Below are 10 films with (100) faces. The band gap, surface energy and electron affinity shown for them are PBE results from VASP 6.6.1.

```
crystal          crystal structure    film  band gap (eV)  surface energy (J/m²)  electron affinity (eV)
Na2LiCo3O6(100)               C2/m  18.9 Å            0.6                    0.7                   2.532
Sr2NiMoO6(100)                I4/m   5.6 Å            0.7                    0.7                   3.581
Al3Ga2As5(100)               I-4m2   8.1 Å            1.1                    0.6                   4.071
Zn4CdTe5(100)                I-4m2   8.9 Å            1.6                    0.2                   3.629
Ga2SeS2(100)                  Imm2   3.7 Å            2.5                    0.3                   3.615
SnSiO4(100)                   P2_1  13.9 Å            2.5                    0.3                   5.588
Mg2Ti3O8(100)                 C2/m  14.6 Å            2.6                    0.7                   3.205
AlGaO3(100)                   C2/m  17.9 Å            3.1                    0.4                   3.989
ZrO2(100)                 P4_2/nmc  16.3 Å            3.4                    1.1                   2.261
HfTiO4(100)                  I-4m2   3.9 Å            3.6                    0.6                   3.585
```

SnSiO4(100) has the largest electron affinity here, 5.588 eV. ZrO2(100) has the smallest, 2.261 eV. Now compare the electron affinity with the surface energy. Crystals whose electron affinity is larger mostly have a lower surface energy. This is a tendency, not a strict rule.

Compare Al3Ga2As5(100) with Ga2SeS2(100). The electron affinity is 4.071 eV for Al3Ga2As5(100) and 3.615 eV for Ga2SeS2(100). The surface energy is 0.6 J/m² for Al3Ga2As5(100) and 0.3 J/m² for Ga2SeS2(100). So here the trend breaks, since the surface energy of Al3Ga2As5(100) is higher. Compare Zn4CdTe5(100) and HfTiO4(100). Their electron affinity is nearly the same, 3.629 eV and 3.585 eV. Their surface energy is clearly different, 0.2 J/m² and 0.6 J/m².